For 12 crystals that contain lithium, the Drude plasma energies given in the table were obtained from PBEsol calculations performed with GPAW. Unlike the other columns, the mean atomic mass was obtained from the formula rather than from the calculations.

```
crystal            mean atomic mass (u)  Drude plasma energy (eV)
LiCu (P4/mmm)                        35                     7.719
Li2TlAu (F-43m)                     104                     7.097
KLi (CsCl type)                      23                     4.295
SrLi (CsCl type)                     47                     4.649
Li2InCu (Heusler)                    48                     7.893
LiY2Al (Heusler)                     53                     2.194
LiGa2Pt (Heusler)                    85                     7.141
LiTiSe2 (P-3m1)                      53                     3.538
LiAg (R-3m)                          57                     7.761
LiIn2Pt (Heusler)                   108                     7.024
Li2GaIr (F-43m)                      69                     6.511
LiCd2Pt (Heusler)                   107                     7.682
```

The Drude plasma energy is highest for Li2InCu (7.893 eV) and lowest for LiY2Al (2.194 eV). No systematic connection between the Drude plasma energy and the mean atomic mass is apparent in these data. LiAg and LiCd2Pt are almost equal in Drude plasma energy, at 7.761 eV and 7.682 eV, but their mean atomic masses of 57 u and 107 u are clearly distinct.